Below are 17 crystals that contain silicon with their minimum optical phonon frequency, shear modulus and Debye temperature. I computed every value in the unnamed plane-wave code at the r2SCAN level.

| crystal | min. optical phonon at Γ (cm⁻¹) | shear modulus (GPa) | elastic Debye temperature (K) |
|---|---|---|---|
| WSiGe (P4/nmm) | 127.07 | 179 | 544.04 |
| MoSiGe (P4/nmm) | 155.00 | 169 | 634.92 |
| NbWSi3Ge (P4mm) | 145.37 | 165 | 598.49 |
| V4SiC3 (P6_3/mmc) | 77.03 | 159 | 819.47 |
| Si5GeN8 (I-4) | 231.79 | 154 | 968.51 |
| SiGeSn2O8 (Cmm2) | 147.30 | 129 | 691.02 |
| TiTaSi2Ge2 (F222) | 125.87 | 117 | 510.96 |
| RuSi (P2_13) | 166.00 | 114 | 523.19 |
| La2Si3N4O3 (P-42_1m) | 76.43 | 89 | 597.30 |
| Si7C (Pmm2) | 114.22 | 79 | 715.89 |
| Si7Ge (P-43m) | 128.64 | 67 | 597.24 |
| Si7Ge5 (P3m1) | 52.44 | 64 | 496.39 |
| SiGe (wurtzite) | 77.78 | 64 | 477.79 |
| Si7Sn (Pmm2) | 87.66 | 60 | 527.43 |
| Si4GeSn (P3m1) | 64.14 | 55 | 449.67 |
| NbMoSi (P3m1) | 124.48 | 49 | 341.48 |
| TaNbSi (P3m1) | 137.20 | 41 | 267.27 |

I find the highest Debye temperature for Si5GeN8 (968.51 K) and the lowest Debye temperature for TaNbSi (267.27 K). Crystals with a higher shear modulus mostly have a higher Debye temperature as well.

WSiGe has a higher shear modulus than Si7C (179 GPa against 79 GPa), yet its Debye temperature is lower (544.04 K against 715.89 K). Averaged over the 3 crystals that contain niobium, the Debye temperature is 402.41 K. For the rest it is 610.99 K.